### Calculated maximum atomic spin moment and degree of spin polarisation near the Fermi level for crystals that contain magnesium

Calculations with PBEsol, run in VASP, gave the maximum atomic spin moment and degree of spin polarisation near the Fermi level of 7 crystals that contain magnesium, which are listed in the table. The column for mean atomic mass was filled in from the formulas, not from the calculations.

```
crystal     structure  max. spin moment of an atom (μB)  degree of spin polarisation (%)  mean atomic mass (u)
MgCrO2           R-3m                             2.065                               25                 27.07
MgFeO2           R-3m                             3.542                              100                 28.04
MgCoO2           R-3m                             2.558                              100                 28.81
MgCuO2           R-3m                             0.597                              100                 29.96
Mg2VBiN4        I-4m2                             1.002                               62                 45.57
MgFeTe2         P-4m2                             3.217                               92                 83.84
YbEuMg4Bi4       C2/m                             6.632                               90                125.82
```

No clear connection between the degree of spin polarisation near the Fermi level and the maximum atomic spin moment was found in this set.